Crystals of space group P3m1, computed density of states near the Fermi level and volume per atom

The table holds calculated density of states near the Fermi level and volume per atom of 10 crystals of space group P3m1. Method: PBE. Program: SIESTA 5.4.2. The mean atomic mass is not a calculated result. It follows from the formula.

| crystal | DOS within 0.2 eV of the Fermi level (states/eV per atom) | volume per atom (Å³) | mean atomic mass (u) |
|---|---|---|---|
| SiGe3Sn4 | 0.029 | 29.95 | 90.1 |
| AlIn2Sb2As | 0.045 | 32.38 | 95.8 |
| AlGaAsP3 | 0.146 | 22.83 | 44.1 |
| NbAlC2 | 0.182 | 12.64 | 36.0 |
| Al3CuIr | 0.202 | 15.75 | 67.3 |
| InCuAu2Sn | 0.321 | 20.78 | 138.2 |
| Ni2PtIrSi2 | 0.436 | 13.26 | 93.5 |
| Al4Ni3Cu2Ru | 0.508 | 14.04 | 51.2 |
| Al4Ni3Cu2Ir | 0.532 | 14.12 | 60.3 |
| RuW3N4 | 0.637 | 11.84 | 88.6 |

- Where the density of states near the Fermi level is higher, the volume per atom is mostly smaller.
- Compare Al4Ni3Cu2Ir and NbAlC2. For Al4Ni3Cu2Ir, the density of states near the Fermi level is 0.532 states/eV per atom, for NbAlC2 it is 0.182 states/eV per atom. So the density of states near the Fermi level of Al4Ni3Cu2Ir is higher. But the volume per atom of Al4Ni3Cu2Ir, 14.12 Å³, is larger than that of NbAlC2, 12.64 Å³.
- For the 3 crystals that contain nickel, the volume per atom averages 13.81 Å³. For the remaining crystals it averages 20.88 Å³.
- AlIn2Sb2As has the largest volume per atom in the table, 32.38 Å³. The smallest volume per atom belongs to RuW3N4, with 11.84 Å³.